# A table of density, minimum optical phonon frequency and volume per atom for crystals of space group P-6m2

For 11 crystals of space group P-6m2 we list here the density, minimum optical phonon frequency and volume per atom, which were obtained from calculations with SevenNet-l3i5, carried out in SevenNet. The column of mean atomic masses is derived from the formulae and does not depend on the calculations.

```
crystal    density (g/cm³)  mean atomic mass (u)  min. optical phonon at Γ (cm⁻¹)  volume per atom (Å³)
Na2VZnO4             3.507                    28                            51.79                 13.39
Sc2AlSb3             5.171                    80                            51.85                 25.81
Na2TaZnO4            5.120                    45                            36.66                 14.44
ZrReB4               8.736                    53                          -117.56                 10.16
BaLiAs               4.373                    73                            58.67                 27.74
HfPd4Ge             11.564                   113                           -37.57                 16.20
VTl2CS               8.763                   101                            39.47                 19.09
Na2NbZnO4            3.876                    34                            40.43                 14.37
Sc2GaAs2P            3.802                    57                           -43.77                 24.78
BaSrHf2S6            5.110                    77                           -95.47                 25.16
TiNb2CN2             6.787                    46                           104.93                 11.16
```

The highest minimum optical phonon frequency in the table belongs to TiNb2CN2 and the lowest to ZrReB4, the two values being 104.93 cm⁻¹ and -117.56 cm⁻¹. No clear connection between the mean atomic mass and the minimum optical phonon frequency can be made out in this table.

Where a phonon frequency in the table carries a negative sign, it denotes an imaginary mode, and such a mode shows that the crystal is not stable in the given structure.